## Computed mean nearest-neighbour distance and surface energy for films that contain niobium

The following table holds calculated mean nearest-neighbour distance and surface energy for 9 films that contain niobium. UPET was used with PET-MAD-S 1.6 for all of them.

```
crystal         crystal structure    film  mean nearest-neighbour distance (Å)  surface energy (J/m²)
TiNb4N5(110)               I4/mmm   4.4 Å                                 2.12                   1.12
NbMo2(100)                   Fmmm   4.8 Å                                 2.58                   3.12
CsNbF6(11-20)                 R-3   4.0 Å                                 2.04                   0.15
NbMo(100)                    Cmmm   8.1 Å                                 2.69                   2.93
Ba2LaNbO6(010)               C2/m  12.3 Å                                 2.16                   1.11
Ta2NbC3(10-10)              P-3m1   5.5 Å                                 2.04                   3.60
Nb2GeSe(100)                 Imm2   3.4 Å                                 2.56                   1.44
Nb2MoN3(100)                 Cmcm  13.1 Å                                 2.15                   2.31
TaNbC2(11-20)               P-6m2   6.0 Å                                 2.11                   2.84
```

Compare the surface energy with the mean nearest-neighbour distance. No clear pattern appears. Split the table into two groups. The 3 crystals that contain molybdenum have a mean surface energy of 2.79 J/m². The rest have a mean of 1.71 J/m². Ta2NbC3(10-10) has the highest surface energy, with 3.60 J/m². CsNbF6(11-20) has the lowest, with 0.15 J/m².